## Computed net spin moments per atom of selected crystals that contain nickel

We computed the net spin moments per atom of 8 crystals that contain nickel with LDA in GPAW. The values are listed below. The mean atomic mass is given for reference. It depends only on the formula and was not computed.

| crystal | net moment per atom (μB) | mean atomic mass (u) |
|---|---|---|
| TiCoNiIr (Pmmm) | 0.1 | 89.4 |
| TiNiSn (Amm2) | 0.1 | 75.1 |
| TiInNi (Amm2) | 0.1 | 73.8 |
| NiWO4 (P2/c) | 0.3 | 51.1 |
| Ni2Pd (CdI2 type) | 0.5 | 74.6 |
| FeNi3Pt4 (P-4m2) | 0.7 | 126.5 |
| MnNi2Sb (Heusler) | 0.9 | 73.5 |
| Co4Ni2Ir (Cm) | 1.0 | 77.9 |

Knowing the net spin moment per atom of a crystal in this set tells one little about its mean atomic mass. For the 3 crystals that contain titanium, the mean net spin moment per atom comes to 0.1 μB. The other crystals give a mean of 0.7 μB.